For 10 crystals that contain silicon, the band gap and formation energy were calculated with PBE using CP2K, and the results are collected in the table below. Unlike the other columns, the mean atomic mass was not calculated. It is fixed by the formula of each crystal.

| crystal | structure | mean atomic mass (u) | band gap (eV) | formation energy (eV/atom) |
|---|---|---|---|---|
| Ti3SiO8 | Cmmm | 24.97 | 1.514 | -2.8602 |
| Ti2Si2SN4O | Cm | 25.60 | 1.940 | -1.3813 |
| LuScSi2O7 | C2 | 35.28 | 4.584 | -3.1358 |
| LaTaSiGeO8 | I-4m2 | 45.71 | 3.044 | -2.4759 |
| Si4SnPbC4 | Imm2 | 48.63 | 0.000 | 0.2991 |
| Si5Ge6Sn | P-4m2 | 57.91 | 0.290 | 0.0609 |
| MoSiGe | P2_1/m | 65.55 | 0.000 | -0.3035 |
| Nb3Si | Pm-3n | 76.70 | 0.000 | -0.3580 |
| WSi2 | P6_422 | 80.00 | 0.000 | -0.2161 |
| PdPt3Si4 | Pm | 100.50 | 0.000 | -0.6135 |

Averaged over the 4 crystals that contain oxygen, the band gap is 2.770 eV. The remaining crystals average 0.048 eV. Crystals with a larger band gap tend to have a lower mean atomic mass, although the trend is not perfect. The trend does not hold everywhere. Compare LuScSi2O7 and Ti3SiO8, with a band gap of 4.584 eV and 1.514 eV respectively. Although LuScSi2O7 has the larger band gap, its mean atomic mass of 35.28 u is higher than the 24.97 u found for Ti3SiO8.